Minimum direct gaps of crystals of space group P2/m that contain oxygen

This entry gives minimum direct gaps for 6 crystals of space group P2/m that contain oxygen. The values come from revTPSS calculations in VASP 6.6.1. Geometries were not relaxed here. They were taken from a relaxation with r2SCAN. The mean atomic mass is not a calculated result. It follows from the formula.

```
crystal     minimum direct gap (eV)  mean atomic mass (u)
AlIn3Cu4O8                     0.59                  47.1
GaInCu2O4                      0.61                  47.0
Mg2ZnCd3O6                     0.76                  45.6
AlInCu2O4                      1.16                  41.6
ScInCu2O4                      1.40                  43.9
Mg5ZnO6                        3.88                  23.6
```

The largest minimum direct gap is that of Mg5ZnO6, at 3.88 eV. The smallest minimum direct gap is that of AlIn3Cu4O8, at 0.59 eV. A larger minimum direct gap mostly goes with a lower mean atomic mass in this table. ScInCu2O4 goes against this: its minimum direct gap is larger than that of AlInCu2O4 (1.40 eV against 1.16 eV), yet its mean atomic mass is higher (43.9 u against 41.6 u).